## Crystals of space group P-6: formation energy, volume per atom and maximum atomic spin moment

The table lists the formation energy, volume per atom and maximum atomic spin moment of 17 crystals of space group P-6, calculated with PBE in VASP. Unlike the other columns, the mean atomic mass follows directly from the formula.

| crystal | formation energy (eV/atom) | volume per atom (Å³) | mean atomic mass (u) | max. spin moment of an atom (μB) |
|---|---|---|---|---|
| Sc4FeAu9Si7 | -0.34 | 18.0 | 105 | 3.2 |
| Lu2Fe9Ni3Sb7 | -0.06 | 16.9 | 90 | 2.6 |
| Lu2Co12As7 | -0.45 | 13.3 | 75 | 0.9 |
| Lu2Co12Ge7 | -0.33 | 13.3 | 75 | 0.6 |
| Zr2Co12As7 | -0.41 | 13.1 | 67 | 1.0 |
| Y2Co12Ge7 | -0.33 | 13.5 | 66 | 0.7 |
| Zr2Mn3Fe9As7 | -0.30 | 13.5 | 65 | 2.1 |
| Zr2Mn12As7 | -0.34 | 14.2 | 65 | 3.1 |
| Sc2Cr3Co9As7 | -0.36 | 13.5 | 62 | 1.9 |
| Hf2Ni12P7 | -0.71 | 11.9 | 61 | 0.0 |
| Mn3Co3As2P | -0.38 | 12.4 | 58 | 3.0 |
| Ca2Ni12As4P3 | -0.56 | 13.3 | 56 | 0.0 |
| Y2Ni12P7 | -0.78 | 12.4 | 52 | 0.0 |
| Li5Co9As7 | -0.39 | 13.3 | 52 | 0.0 |
| Li2Co12As3P4 | -0.51 | 11.9 | 51 | 0.8 |
| K2Fe12P7 | -0.31 | 12.6 | 46 | 1.4 |
| Mg5Ni9P7 | -0.60 | 13.0 | 41 | 0.0 |

Lu2Fe9Ni3Sb7 shows the highest formation energy, -0.06 eV/atom, while Y2Ni12P7 shows the lowest formation energy, -0.78 eV/atom. Crystals with a larger volume per atom tend to have a higher formation energy. The tendency does not hold for Sc2Cr3Co9As7 and K2Fe12P7. The volume per atom of Sc2Cr3Co9As7 is larger, 13.5 Å³ against 12.6 Å³, but its formation energy, -0.36 eV/atom, is lower than that of K2Fe12P7, -0.31 eV/atom. One more deviation occurs between Ca2Ni12As4P3 and Mn3Co3As2P. Despite the larger volume per atom of Ca2Ni12As4P3 (13.3 Å³, compared with 12.4 Å³ for Mn3Co3As2P), its formation energy is lower: -0.56 eV/atom against -0.38 eV/atom. The volume per atom of Y2Ni12P7 (12.4 Å³) is close to that of K2Fe12P7 (12.6 Å³), whereas the formation energy differs markedly, at -0.78 eV/atom and -0.31 eV/atom.